Results for crystals of space group Pm: band gaps

For 11 crystals of space group Pm, band gaps were calculated with rVV10 using VASP. The results are given below. The mean atomic mass follows directly from the composition and is not a calculation result.

| crystal | band gap (eV) | mean atomic mass (u) |
|---|---|---|
| ZnGeSn2O4 | 0.688 | 54.9 |
| Ti2PdPtSi4 | 0.000 | 63.7 |
| Ge2SnPbS4 | 1.082 | 74.9 |
| TiSnPb2S6 | 0.000 | 77.3 |
| CrMoSe6 | 0.000 | 77.7 |
| Ge2SnPbSe2S2 | 0.833 | 86.7 |
| Ge2Sn2TeSe2S | 0.464 | 87.5 |
| Ge6Sn2Te3Se5 | 0.552 | 90.7 |
| Zr4Te3Se4S | 0.000 | 91.3 |
| Mo4Te3Se4S | 0.637 | 92.9 |
| Bi2Sb2Te3S3 | 0.000 | 114.0 |

Mean band gap: 0.724 eV for the 5 crystals that contain germanium, 0.106 eV for the remaining ones. Sorting the entries by band gap does not produce any clear trend in mean atomic mass.